### Calculated mean nearest-neighbour distance, work function and surface energy for films with (100) faces that contain phosphorus

The following mean nearest-neighbour distance, work function and surface energy values were obtained from GPAW calculations with PBEsol. The set comprised 8 films with (100) faces that contain phosphorus.

<table>
<tr><th>crystal</th><th>crystal structure</th><th>film</th><th>mean nearest-neighbour distance (Å)</th><th>work function (eV)</th><th>surface energy (J/m²)</th></tr>
<tr><td>CaGeBP(100)</td><td>P4/nmm</td><td>8.0 Å</td><td>2.1892</td><td>3.7</td><td>0.73</td></tr>
<tr><td>TaNbP2(100)</td><td>Imm2</td><td>9.9 Å</td><td>2.4656</td><td>4.7</td><td>3.03</td></tr>
<tr><td>ZrVP(100)</td><td>Pnma</td><td>6.6 Å</td><td>2.4727</td><td>4.6</td><td>2.60</td></tr>
<tr><td>RuAsP(100)</td><td>Pmn2_1</td><td>4.4 Å</td><td>2.3052</td><td>4.6</td><td>1.80</td></tr>
<tr><td>In3AsP2(100)</td><td>I4/mmm</td><td>5.9 Å</td><td>2.6967</td><td>4.7</td><td>0.83</td></tr>
<tr><td>NbPSe(100)</td><td>Immm</td><td>3.4 Å</td><td>2.4109</td><td>4.4</td><td>1.04</td></tr>
<tr><td>SrPd2P2(100)</td><td>I4/mmm</td><td>8.4 Å</td><td>2.4761</td><td>3.8</td><td>1.00</td></tr>
<tr><td>TaVP2(100)</td><td>Imm2</td><td>8.0 Å</td><td>2.3673</td><td>4.8</td><td>3.03</td></tr>
</table>

A larger work function mostly went together with a higher surface energy. In3AsP2(100) and ZrVP(100) went against this trend. In3AsP2(100) had the larger work function of the two (4.7 eV against 4.6 eV), yet its surface energy was lower: 0.83 J/m² against 2.60 J/m².